For 12 crystals that contain phosphorus, bulk modulus, elastic constant C33 and longitudinal speed of sound were calculated with MACE-MPA-0, using MACE 0.3.16. The results are collected below.

| crystal | bulk modulus (GPa) | C33 (GPa) | longitudinal speed of sound (km/s) |
|---|---|---|---|
| BP (wurtzite) | 145.6 | 354.77 | 9.8 |
| NbP (I4_1md) | 201.8 | 295.53 | 7.2 |
| Al5SbP4 (I-4) | 87.7 | 123.92 | 7.1 |
| B7Sb3P4 (R3m) | 136.2 | 291.42 | 6.8 |
| Sr2InPO6 (P4/mmm) | 120.3 | 221.61 | 6.4 |
| GaB2As2P (P3m1) | 99.0 | 212.11 | 5.9 |
| GaRh5P (P4/mmm) | 220.9 | 322.10 | 5.7 |
| Al3CuP2Te2 (P-4m2) | 66.7 | 93.71 | 5.1 |
| In4AsP3 (R-3m) | 74.6 | 107.50 | 4.4 |
| In5As2P2N (R3m) | 65.8 | 119.46 | 4.3 |
| Mg3BiAs2P (P-6m2) | 42.4 | 107.56 | 3.9 |
| CsMg4As2P (P4/mmm) | 21.0 | 33.38 | 3.5 |

The highest bulk modulus belongs to GaRh5P with 220.9 GPa, the lowest bulk modulus to CsMg4As2P with 21.0 GPa. Most crystals with a higher elastic constant C33 also have a higher bulk modulus, with some exceptions. The trend does not always hold. In5As2P2N has a higher elastic constant C33 than In4AsP3 (119.46 GPa against 107.50 GPa), yet its bulk modulus is lower: 65.8 GPa compared with 74.6 GPa. The tendency likewise fails for Mg3BiAs2P and Al3CuP2Te2. With 107.56 GPa against 93.71 GPa, Mg3BiAs2P has the higher elastic constant C33, while its bulk modulus (42.4 GPa) is lower than that of Al3CuP2Te2 (66.7 GPa). Averaged over the 5 crystals that contain arsenic, the bulk modulus is 60.6 GPa. For the remaining crystals it is 139.9 GPa.